## Crystals of the CsCl type: elastic constant C12 and lattice parameter a

Below are the elastic constant C12 and lattice parameter a of 7 crystals of the CsCl type. None of these numbers are measured. They come from HSE06 calculations done in the unnamed plane-wave code. The mean atomic mass column comes from the chemical formula alone, not from the calculations.

| crystal | mean atomic mass (u) | C12 (GPa) | a (Å) |
|---|---|---|---|
| CdPd | 109 | 118.1 | 3.2508 |
| GaPd | 88 | 131.2 | 3.0862 |
| VMo | 73 | 169.2 | 3.0414 |
| FeSn | 87 | 92.9 | 3.0751 |
| CuPd | 85 | 138.4 | 3.0020 |
| AlPd | 67 | 143.6 | 3.0522 |
| AlFe | 41 | 286.9 | 2.8376 |

Of all the entries, AlFe comes out with the highest elastic constant C12 (286.9 GPa) and FeSn with the lowest (92.9 GPa). On the whole, the mean atomic mass goes down as the elastic constant C12 goes up: where the elastic constant C12 is higher, the mean atomic mass is usually lower. CdPd goes against this. Its elastic constant C12 is higher than that of FeSn (118.1 GPa against 92.9 GPa), yet its mean atomic mass is higher (109 u against 87 u).